**Density and volume per atom for a set of crystals of space group C222**

The table below lists the density and volume per atom of 12 crystals of space group C222, calculated with r2SCAN in the unnamed code. The mean atomic mass column does not come from the calculations but from the chemical formula.

```
crystal,density (g/cm³),volume per atom (Å³),mean atomic mass (u)
Ti2MoSi6,4.85,13.704,40
TiNb2Si6,5.16,14.371,45
Nb2VSi6,5.37,13.932,45
TaVSi4,7.05,13.521,57
Al2Ga4As5P,4.57,22.361,62
Sr2TiTaNi2As4,6.65,20.518,82
Ga2InSb3,5.55,30.871,103
PdPtSn8,8.64,24.052,125
AuSn8Sb,7.64,27.558,127
W2MoSn6,11.16,19.439,131
AuPtSn8,9.00,24.752,134
AuSn2Bi2,10.12,27.975,170
```

Looking down the columns, the crystals with the higher density usually also have the higher mean atomic mass. Compare Nb2VSi6 and Al2Ga4As5P: the density is higher for Nb2VSi6 (5.37 g/cm³, against 4.57 g/cm³), but the mean atomic mass is lower (45 u, against 62 u).

The volume per atom explains why Al2Ga4As5P comes out less dense than Nb2VSi6 despite its heavier atoms. Each atom in Al2Ga4As5P has 22.361 Å³, while in Nb2VSi6 it has 13.932 Å³. The lowest density belongs to Al2Ga4As5P, at 4.57 g/cm³. The highest belongs to W2MoSn6, at 11.16 g/cm³.